In this section I turn to 10 films that contain germanium. Their density of states near the Fermi level, surface energy and work function, as listed below, come from calculations with r2SCAN that I carried out in GPAW.

```
crystal	crystal structure	film	DOS within 0.2 eV of the Fermi level (states/eV per atom)	surface energy (J/m²)	work function (eV)
CaSiGe(11-20)	R3m	11.7 Å	0.2	1.02	3.1
Ca2GeSn(010)	Amm2	7.0 Å	0.5	0.94	3.5
Ti2SiGe(010)	C2/m	3.6 Å	1.2	1.67	3.8
LaPd2Ge2(100)	I4/mmm	8.7 Å	0.6	1.26	4.0
NiGe(010)	Pnma	6.9 Å	0.5	1.62	4.7
PtIrSiGe(100)	Pmn2_1	3.6 Å	0.4	1.23	4.8
NiIrSiGe(110)	Pmm2	9.1 Å	0.3	1.00	4.9
Si2GeSnC2(11-20)	P3m1	7.0 Å	0.4	1.15	4.9
Pt2SiGe(100)	Pmma	7.4 Å	0.2	0.72	5.0
PdIrGe(100)	P4/nmm	9.6 Å	0.6	1.53	5.0
```

Looking down the table, I see that the crystals with a higher surface energy mostly show a higher density of states near the Fermi level too. I note an exception in CaSiGe(11-20) and Ca2GeSn(010). Although CaSiGe(11-20) has a higher surface energy (1.02 J/m²) than Ca2GeSn(010) (0.94 J/m²), its density of states near the Fermi level of 0.2 states/eV per atom is lower than the 0.5 states/eV per atom found for Ca2GeSn(010).